We calculated the defect formation energy and maximum shift of a host atom of 17 point defects in crystals that contain aluminium with MACE-MPA-0, using MACE. The results are summarized in the table.

\begin{tabular}{lrrrr}
\hline
crystal & crystal structure & defect & defect formation energy (eV) & max. shift of a host atom (Å) \\
\hline
AlGa2InO6 & R3 & Ga vacancy (site 2 of 2), cell of 39 atoms & 8.4 & 0.22 \\
Sc2AlN3 & Cmcm & Sc vacancy (site 1 of 2), cell of 23 atoms & 8.1 & 0.25 \\
AlGaIn2O6 & P-6m2 & O vacancy (next to 1 Al), cell of 29 atoms & 5.0 & 0.25 \\
TiNbAl2Ru4 & R-3m & Ti vacancy, cell of 31 atoms & 4.9 & 0.02 \\
AlInCdO4 & Cm & Cd vacancy, −1.6\% biaxial strain in the (11-20) plane, cell of 27 atoms & 3.9 & 0.07 \\
Al4NiRhRu2 & Pmm2 & Al vacancy (next to 6 Al, 2 Rh and 6 Ru), cell of 31 atoms & 3.7 & 0.07 \\
Al6SbAs5 & P3m1 & As vacancy (site 2 of 5), cell of 47 atoms & 3.3 & 0.50 \\
AlInO3 & P6\_3/mmc & Al interstitial, cell of 31 atoms & 3.1 & 0.92 \\
Al2GaIn2P5 & Cm & In interstitial, cell of 31 atoms & 2.7 & 2.37 \\
ZnAl2O4 & spinel & H interstitial, cell of 29 atoms & 2.7 & 0.04 \\
NbAl6W & C2/m & Al vacancy (next to 8 Al, 3 Nb and 1 W), cell of 23 atoms & 1.9 & 0.13 \\
TiAl5Co & P4/mmm & Ti vacancy, cell of 27 atoms & 1.9 & 0.05 \\
Al3CuPt & P3m1 & Cu vacancy, cell of 29 atoms & 0.8 & 0.10 \\
AlBN2 & P3m1 & B-on-Al antisite, cell of 36 atoms & 0.2 & 0.20 \\
Al5BP6 & Cm & H interstitial, cell of 37 atoms & -0.3 & 0.56 \\
ScAl2GaN4 & P3m1 & Al-on-Ga antisite, cell of 32 atoms & -1.8 & 0.05 \\
Al3SbAsP & P3m1 & O interstitial, cell of 25 atoms & -2.5 & 0.51 \\
\hline
\end{tabular}

Across these entries, the maximum shift of a host atom and the defect formation energy vary without an evident pattern between them. The maximum shift of a host atom is largest for the In interstitial in Al2GaIn2P5 and smallest for the Ti vacancy in TiNbAl2Ru4, with values of 2.37 Å and 0.02 Å. Defect energies are given for neutral defects, with atoms exchanged with the pure elements.